For each of 7 films that contain zirconium, the table records the surface energy and mean nearest-neighbour distance as calculated with PET-OMat-S in UPET.

| crystal | crystal structure | film | surface energy (J/m²) | mean nearest-neighbour distance (Å) |
|---|---|---|---|---|
| MgZrO3(11-20) | R3c | 5.3 Å | 0.990 | 1.987 |
| ZrTi4N5(001) | I4/m | 4.3 Å | 1.144 | 2.082 |
| ZrHf4N5(010) | Immm | 9.1 Å | 1.117 | 2.198 |
| ZrSe2(100) | Pca2_1 | 13.3 Å | 0.640 | 2.618 |
| Zr2Ni(101) | I4/mcm | 10.0 Å | 1.632 | 2.635 |
| ZrGa2(010) | Cmmm | 6.4 Å | 1.184 | 2.849 |
| Zr2Hf3(001) | C2/m | 14.5 Å | 1.837 | 3.077 |

At one end of the range stands Zr2Hf3(001), with a surface energy of 1.837 J/m². At the other stands ZrSe2(100), with 0.640 J/m². Crystals with a larger mean nearest-neighbour distance tend to have a higher surface energy as well, although the relation is not strict. The tendency does not hold for ZrSe2(100) and ZrTi4N5(001). With a mean nearest-neighbour distance of 2.618 Å, ZrSe2(100) exceeds ZrTi4N5(001) (2.082 Å), while its surface energy of 0.640 J/m² is lower than the 1.144 J/m² of ZrTi4N5(001). Although the mean nearest-neighbour distance of ZrSe2(100) (2.618 Å) is close to that of Zr2Ni(101) (2.635 Å), the surface energy is 0.640 J/m² for the one and 1.632 J/m² for the other.